**Crystals that contain rubidium: band gaps**

This table holds calculated band gaps for 7 crystals that contain rubidium. The calculations used PBE and were run in VASP. Structures were taken from an earlier relaxation with LDA. Mean atomic mass comes from the chemical formula, not from the calculations.

```
crystal                    band gap (eV)  mean atomic mass (u)
RbMgF3 (cubic perovskite)           7.80                    33
RbGaF4 (I-4m2)                      5.32                    39
RbCdF3 (cubic perovskite)           3.25                    51
RbMnF3 (cubic perovskite)           2.81                    39
RbNiF3 (cubic perovskite)           1.58                    40
RbLuCd6 (C2/m)                      0.00                   117
RbCuF3 (cubic perovskite)           0.00                    41
```

Crystals with a higher mean atomic mass mostly have a smaller band gap. Compare RbCdF3 with RbNiF3. The mean atomic mass is 51 u for RbCdF3 and 40 u for RbNiF3. The band gap is 3.25 eV for RbCdF3 and 1.58 eV for RbNiF3, so RbCdF3 has the larger band gap despite its higher mean atomic mass.